Computed electron affinity, surface energy and ionisation energy for a set of films with (110) faces that contain bismuth

The following values of electron affinity, surface energy and ionisation energy for 9 films with (110) faces that contain bismuth are calculated, not measured. The calculations used PBEsol as implemented in VASP.

| crystal | crystal structure | film | electron affinity (eV) | surface energy (J/m²) | ionisation energy (eV) |
|---|---|---|---|---|---|
| GaBi(110) | zinc blende | 9.0 Å | 3.991 | 0.411 | 4.06 |
| TiCoBi(110) | half-Heusler | 8.4 Å | 4.014 | 1.603 | 4.26 |
| Na3Bi(110) | Fm-3m | 5.4 Å | 2.940 | 0.322 | 2.99 |
| NbBiTe4(110) | Imma | 5.7 Å | 4.570 | 0.249 | 4.64 |
| ZrCoBi(110) | half-Heusler | 10.9 Å | 3.923 | 1.677 | 4.06 |
| InBi(110) | zinc blende | 9.5 Å | 3.953 | 0.318 | 4.15 |
| BiVO4(110) | I4_1/amd | 7.7 Å | 5.278 | 0.568 | 7.48 |
| Ca2AuBi(110) | Heusler | 5.3 Å | 3.147 | 0.588 | 3.24 |
| LaNiBi(110) | half-Heusler | 11.7 Å | 3.387 | 1.039 | 3.44 |

Of the crystals listed, BiVO4(110) has the highest ionisation energy (7.48 eV) and Na3Bi(110) the lowest (2.99 eV). Where the electron affinity is larger, the ionisation energy is usually higher too, although the relation is not strict. The tendency does not hold for GaBi(110) and InBi(110). Although GaBi(110) has a larger electron affinity (3.991 eV, against 3.953 eV for InBi(110)), its ionisation energy of 4.06 eV is lower than the 4.15 eV of InBi(110).